### Silicon vacancies: outward shift of the neighbours and maximum shift of a host atom

The table lists outward shift of the neighbours and maximum shift of a host atom for 11 silicon vacancies. All values were calculated with PET-OMat-S in UPET.

| crystal | crystal structure | defect | mean outward shift of neighbours (Å) | max. shift of a host atom (Å) |
|---|---|---|---|---|
| FeSi | P2_13 | Si vacancy, cell of 31 atoms | 0.0 | 0.094 |
| Ti3Ta2Si3 | Ama2 | Si vacancy (site 3 of 3), cell of 31 atoms | 0.0 | 0.117 |
| TaSi2 | P6_422 | Si vacancy, cell of 26 atoms | 0.0 | 0.140 |
| Pd2Si | P-62m | Si vacancy (site 2 of 2), cell of 26 atoms | 0.0 | 0.155 |
| V5Si3 | P6_3/mcm | Si vacancy, cell of 31 atoms | 0.0 | 0.224 |
| Si5Ge3 | P-43m | Si vacancy (next to 4 Si), cell of 31 atoms | −0.3 | 0.300 |
| HfSi2 | Cmcm | Si vacancy (next to 6 Hf and 2 Si), cell of 29 atoms | −0.1 | 0.307 |
| Si4Ge | I-4m2 | Si vacancy (site 2 of 5), cell of 49 atoms | −0.3 | 0.316 |
| Si5Ge | I-4m2 | Si vacancy (site 1 of 3), cell of 29 atoms | −0.2 | 0.354 |
| SiSnC2 | P3m1 | Si vacancy (site 1 of 2), cell of 31 atoms | 0.2 | 0.369 |
| Hf2MoSiC4 | P3m1 | Si vacancy, cell of 31 atoms | 0.7 | 1.444 |

In this table, the outward shift of the neighbours and the maximum shift of a host atom show no clear relation. The maximum shift of a host atom ranges from 0.094 Å for the Si vacancy in FeSi to 1.444 Å for the Si vacancy in Hf2MoSiC4.